**Calculated bulk modulus, volume per atom and Young's modulus of crystals that contain zinc**

Listed here are 16 crystals that contain zinc with their bulk modulus, volume per atom and Young's modulus, calculated at the r2SCAN level using GPAW.

| crystal | structure | bulk modulus (GPa) | volume per atom (Å³) | Young's modulus (GPa) |
|---|---|---|---|---|
| HgZnTe2 | P3m1 | 43.42 | 31.760 | 47.3 |
| ZnCd3Te2SeS | Pm | 47.51 | 29.203 | 45.0 |
| ZnSiBiSb | I2_12_12_1 | 51.52 | 28.799 | 75.5 |
| ZnHgTeSe | Pmm2 | 49.98 | 28.747 | 49.7 |
| ZnCd2Se3 | P3m1 | 54.84 | 26.636 | 49.4 |
| ZnAlSbSe | R3m | 56.22 | 26.139 | 77.3 |
| ZnTe | P6_422 | 54.31 | 25.668 | 77.8 |
| Zn2CdSe3 | P3m1 | 59.56 | 24.549 | 62.3 |
| ZnHgSeS | P3m1 | 60.71 | 24.322 | 55.2 |
| ZnCdSeS | Pmm2 | 63.64 | 23.816 | 61.1 |
| ZnAlAsS | R3m | 74.90 | 21.236 | 102.8 |
| LuZn | CsCl type | 76.07 | 20.664 | 115.6 |
| ZnS | zinc blende | 79.58 | 19.452 | 95.4 |
| ZnSiP2 | I-42d | 94.52 | 18.898 | 149.3 |
| Li2Zn2SbP | P-4m2 | 55.12 | 18.293 | 96.8 |
| ZnAg | R-3m | 103.66 | 15.813 | 74.5 |

- Crystals with a higher bulk modulus mostly have a smaller volume per atom.
- ZnCdSeS does not fit this tendency: its bulk modulus is higher than that of Li2Zn2SbP (63.64 GPa against 55.12 GPa), yet its volume per atom is larger (23.816 Å³ against 18.293 Å³).
- Among these crystals, the bulk modulus reaches its maximum of 103.66 GPa for ZnAg and its minimum of 43.42 GPa for HgZnTe2.